Crystals of space group R-3m compared by longitudinal speed of sound and elastic constant C13

The table below gives the longitudinal speed of sound and elastic constant C13 of 9 crystals of space group R-3m, calculated with PBEsol in the unnamed plane-wave code.

```
crystal	longitudinal speed of sound (km/s)	C13 (GPa)
GaInSb2	3.4	56.6
BaHfAs2	4.0	52.3
La2Mg17	5.6	16.6
AlCu	5.7	71.9
Nb2AlN	5.7	164.9
Ti3Co4Cu	5.8	140.3
YTaC2	6.8	128.1
WB3	8.0	179.6
SiC4	14.0	89.5
```

As a rule, the crystals with a higher longitudinal speed of sound also have a higher elastic constant C13, though the rule is not strict. The tendency does not hold everywhere. Take SiC4 and Nb2AlN: SiC4 has the higher longitudinal speed of sound, 14.0 km/s against 5.7 km/s, but its elastic constant C13 of 89.5 GPa is lower than the 164.9 GPa of Nb2AlN. Of all the crystals listed, WB3 has the highest elastic constant C13 (179.6 GPa) and La2Mg17 the lowest (16.6 GPa).